### Net spin moment per atom and formation energy of crystals that contain cobalt

Listed below are 7 crystals that contain cobalt with their net spin moment per atom and formation energy, each worked out in the unnamed plane-wave code with PBEsol.

| crystal | net moment per atom (μB) | formation energy (eV/atom) |
|---|---|---|
| Al5CoNi (R3m) | 0.074 | −0.20 |
| MgCoPb2O4 (P4/mmm) | 0.075 | −1.04 |
| Al3CoAgPt (P4mm) | 0.101 | −0.54 |
| MnCoB2P2 (Pm) | 0.116 | −0.16 |
| Co2Cu4Pt (R3m) | 0.503 | 0.09 |
| Al2Co9Ge (P4/mmm) | 0.895 | −0.15 |
| Co2Rh (P-3m1) | 1.144 | 0.07 |

A larger net spin moment per atom mostly goes with a higher formation energy here, although the trend is not strict. Not every crystal fits, though. MgCoPb2O4 has a larger net spin moment per atom than Al5CoNi (0.075 μB against 0.074 μB), yet a lower formation energy (−1.04 eV/atom against −0.20 eV/atom). Looking down the net spin moment per atom column, the largest value belongs to Co2Rh (1.144 μB) and the smallest to Al5CoNi (0.074 μB). Al5CoNi and MgCoPb2O4 have nearly the same net spin moment per atom (0.074 μB and 0.075 μB), but their formation energy differs clearly (−0.20 eV/atom against −1.04 eV/atom).